Table of density of states near the Fermi level and mean nearest-neighbour distance for sheets that contain sulfur

Listed here are 18 sheets that contain sulfur with their density of states near the Fermi level and mean nearest-neighbour distance. I obtained every value from PBE calculations run in GPAW.

| crystal | DOS within 0.2 eV of the Fermi level (states/eV per atom) | mean nearest-neighbour distance (Å) |
|---|---|---|
| Ga2Ag2Te2SeS | 0.33 | 2.57 |
| Sn4Te7S | 0.39 | 2.90 |
| NaGaSeS | 1.30 | 2.63 |
| TiSn2Se5S | 0.23 | 2.61 |
| NbSnSe2S2 | 0.46 | 2.57 |
| NbVS4 | 0.43 | 2.41 |
| FeS | 0.52 | 2.18 |
| TaBiSe2S2 | 0.23 | 2.59 |
| TaSnSe2S2 | 0.42 | 2.57 |
| Ge3TeS5 | 0.20 | 2.44 |
| WS2 | 0.40 | 2.42 |
| ReSnS4 | 0.17 | 2.44 |
| VSnSe2S2 | 0.51 | 2.49 |
| Re3Se2S4 | 0.41 | 2.41 |
| ZrPtTe2S2 | 0.30 | 2.55 |
| ReWTe2S2 | 0.48 | 2.51 |
| Nb2SeS3 | 0.83 | 2.50 |
| Re2Se3S | 0.27 | 2.46 |

The density of states near the Fermi level is highest for NaGaSeS and lowest for ReSnS4. There is no evident tendency linking mean nearest-neighbour distance and density of states near the Fermi level among these entries.